Computed ionisation energy, minimum direct gap and electron affinity for films that contain phosphorus

The following table holds 13 films that contain phosphorus together with their ionisation energy, minimum direct gap and electron affinity, all calculated by me with LDA in GPAW. I took the crystal structures from earlier relaxations with PBE.

| crystal | crystal structure | film | ionisation energy (eV) | minimum direct gap (eV) | electron affinity (eV) |
|---|---|---|---|---|---|
| Ga2PN(11-20) | P3m1 | 3.6 Å | 5.57 | 2.2 | 3.37 |
| GaInP2(100) | Pmn2_1 | 4.0 Å | 5.77 | 2.0 | 3.83 |
| Ga4SbAsP2(11-20) | – | 8 Å, As at the surface | 5.39 | 1.2 | 4.20 |
| CuSi2P3(11-20) | P3m1 | 3.8 Å | 5.34 | 0.9 | 4.52 |
| Al4GaAsP4(010) | Cm | 7.9 Å | 5.77 | 1.5 | 4.52 |
| Ga5As3P2(110) | – | 10 Å, P at the surface | 5.31 | 0.8 | 4.52 |
| Ga2In2AsPN2(11-20) | – | 7 Å, P at the surface | 4.85 | 0.5 | 4.64 |
| In6BiSb3P2(11-20) | – | 7 Å, P at the surface | 5.03 | 0.4 | 4.67 |
| InP(110) | zinc blende | 6.3 Å | 5.38 | 1.0 | 4.71 |
| AlGaPN(11-20) | P3m1 | 5.3 Å | 5.65 | 1.1 | 4.78 |
| Ga2SbP(110) | – | 9 Å, P at the surface | 5.09 | 0.4 | 4.83 |
| B3SbP2(11-20) | P3m1 | 6.8 Å | 5.10 | 0.4 | 4.86 |
| BeGeAsP(11-20) | R3m | 7.6 Å | 5.32 | 0.7 | 5.03 |

Crystals with a larger minimum direct gap mostly have a higher ionisation energy as well. Not every pair follows this. For Ga2PN(11-20) the minimum direct gap is 2.2 eV and for Al4GaAsP4(010) it is 1.5 eV, so Ga2PN(11-20) has the larger minimum direct gap, yet the ionisation energy of Ga2PN(11-20), 5.57 eV, is lower than that of Al4GaAsP4(010), 5.77 eV.